For 11 point defects in crystals that contain aluminium, we collect here the distance to the site's neighbours and density of states near the Fermi level as obtained from PBEsol calculations carried out in VASP.

```
crystal     crystal structure                      defect  mean distance to neighbours (Å)  DOS within 0.4 eV of the Fermi level (states/eV per atom)
TiNbAlC                 P-3m1                     12.5% V                           2.0509                                                       0.36
AlGaPN                   Pmm2                       25% O                           2.2160                                                       0.12
AlCo                CsCl type  Ru-doped, cell of 32 atoms                           2.4636                                                       0.58
Al3Ni                   P-6m2                      25% Cu                           2.4977                                                       0.42
Al4CoNi3                 Pmmm                    16.7% Ag                           2.5592                                                       0.46
AlNiCu                   P3m1                    11.1% Ge                           2.5861                                                       0.58
AlFe3              Cu3Au type                    16.7% Pd                           2.5872                                                       0.72
Sr2Al2GaGe               Pmm2  Pb-doped, cell of 24 atoms                           2.6627                                                       0.38
Al5Rh4Ir                 P4/m  Hg-doped, cell of 30 atoms                           2.6821                                                       0.25
Al3CoNiIr                P4mm                    16.7% Ge                           2.7024                                                       0.42
Al3Pt5                   Pbam  Ge-doped, cell of 32 atoms                           2.7493                                                       0.31
```

There is no evident connection here between the density of states near the Fermi level and the distance to the site's neighbours. In terms of density of states near the Fermi level, the table spans from AlGaPN with 25% O, at 0.12 states/eV per atom, up to AlFe3 with 16.7% Pd, at 0.72 states/eV per atom.